The maximum shift of a host atom, density of states near the Fermi level, outward shift of the neighbours and maximum atomic spin moment given here for 9 point defects in crystals that contain manganese are calculated values (PBE, the unnamed code).

```
crystal    crystal structure                                                             defect  max. shift of a host atom (Å)  DOS within 0.4 eV of the Fermi level (states/eV per atom)  mean outward shift of neighbours (Å)  max. spin moment of an atom (μB)
MnFe7N2               P4/mmm                                 Fe-on-N antisite, cell of 40 atoms                          0.552                                                       1.00                                 0.152                             3.591
MnCuAs                  Pnma                                Cu-on-As antisite, cell of 24 atoms                          0.329                                                       0.61                                −0.078                             3.578
Mn3P2                   C2/m                          P vacancy (7-fold site), cell of 29 atoms                          0.218                                                       0.89                                −0.029                             3.010
MnZnPd4               P2_1/m  Mn-on-Pd antisite (next to 2 Mn, 8 Pd and 3 Zn), cell of 24 atoms                          0.150                                                       0.41                                −0.006                             3.905
Ta3Mn3Sb2               Pmm2                  Ta-on-Sb antisite (site 1 of 2), cell of 32 atoms                          0.150                                                       0.84                                −0.054                             2.485
LaMn2Si2              I4/mmm                                Si-on-Mn antisite, cell of 25 atoms                          0.113                                                       0.69                                 0.107                             2.110
MnAu2                 I4/mmm                                Au-on-Mn antisite, cell of 27 atoms                          0.052                                                       0.40                                 0.041                             3.878
MnCoNi6               P4/mmm                                Mn-on-Co antisite, cell of 32 atoms                          0.028                                                       1.12                                 0.027                             3.297
V2MnFe                P4/mmm                                Fe-on-Mn antisite, cell of 32 atoms                          0.011                                                       0.96                                 0.011                             1.039
```

With 0.152 Å, the outward shift of the neighbours of the Fe-on-N antisite in MnFe7N2 is the largest in the set. With −0.078 Å, that of the Cu-on-As antisite in MnCuAs is the smallest. The data give no indication of a systematic dependence of the outward shift of the neighbours on the density of states near the Fermi level.